The table lists longitudinal speed of sound, Poisson's ratio and density for 11 crystals that contain mercury, calculated with LDA in CP2K 2026.2. The column of mean atomic mass follows directly from each formula.

\begin{tabular}{lrrrr}
\hline
crystal & longitudinal speed of sound (km/s) & Poisson's ratio & density (g/cm³) & mean atomic mass (u) \\
\hline
Cs2HgSnTe4 (I-42m) & 2.328 & 0.30 & 6.2 & 136.9 \\
HgZnTe2 (P6\_3mc) & 3.241 & 0.33 & 7.1 & 130.3 \\
Zn3HgSe2S2 (P3m1) & 4.279 & 0.33 & 5.9 & 77.3 \\
CuAgHgSiTe4 (I-4) & 3.525 & 0.34 & 6.6 & 113.8 \\
Zn2Hg2SeS3 (P3m1) & 3.863 & 0.35 & 6.6 & 88.4 \\
CuAgHgSnSe4 (I-4) & 3.628 & 0.37 & 6.7 & 100.8 \\
Cd2HgS3 (P3m1) & 3.866 & 0.38 & 5.9 & 86.9 \\
HgSe (wurtzite) & 3.036 & 0.38 & 8.2 & 139.8 \\
Hg5Se2S3 (I-4m2) & 3.204 & 0.39 & 8.0 & 125.7 \\
Hg4Te3S (P-43m) & 2.856 & 0.39 & 8.0 & 152.2 \\
Hg3PbSe4 (P-43m) & 2.708 & 0.46 & 7.7 & 140.6 \\
\hline
\end{tabular}

Of the crystals listed, Zn3HgSe2S2 has the highest longitudinal speed of sound and Cs2HgSnTe4 the lowest. Longitudinal speed of sound and mean atomic mass tend to move in opposite directions: where longitudinal speed of sound is higher, mean atomic mass is mostly lower. Against the tendency: longitudinal speed of sound 2.856 km/s for Hg4Te3S and 2.328 km/s for Cs2HgSnTe4, mean atomic mass 152.2 u and 136.9 u. The mean atomic mass of Hg4Te3S is thus higher despite its higher longitudinal speed of sound. Of the crystals listed, 3 contain zinc. Their mean longitudinal speed of sound is 3.794 km/s, against 3.144 km/s for the others.

Whether each crystal can be synthesized is not established by these calculations, and some are known only on paper.